Listed below are the minimum direct gap, mean nearest-neighbour distance, formation energy and density of 10 crystals of space group P-4m2, as calculated using PBEsol and the Quantum ESPRESSO code.

```
crystal	minimum direct gap (eV)	mean nearest-neighbour distance (Å)	formation energy (eV/atom)	density (g/cm³)
Nb2Co2SiGe	1.222	2.4225	-0.6255	7.623
Ga4AsP3	1.364	2.3693	-0.3754	4.485
ScGa5N6	1.927	1.9654	-0.7581	5.585
Li4Hf2SiGeO10	4.751	1.8294	-2.6922	5.434
ZnSnP2	0.541	2.3974	-0.1832	4.592
AlAgSe2	0.649	2.4640	-0.5356	5.050
Hf3TiO8	2.336	2.0226	-3.4281	9.275
HfTiS4	0.305	2.4582	-1.2023	5.264
Zn6Te5S	1.116	2.5618	-0.4329	5.582
Cd4Se3S	0.538	2.5988	-0.5701	5.455
```

The mean nearest-neighbour distance tends to be smaller where the minimum direct gap is larger, although the trend is not strict. One departure from the trend involves Zn6Te5S and ZnSnP2: Zn6Te5S has the larger minimum direct gap of the two (1.116 eV versus 0.541 eV) but the larger mean nearest-neighbour distance (2.5618 Å versus 2.3974 Å). The minimum direct gap ranges from 0.305 eV for HfTiS4 to 4.751 eV for Li4Hf2SiGeO10. For the 3 crystals that contain hafnium, the mean minimum direct gap amounts to 2.464 eV. The remaining crystals average 1.051 eV.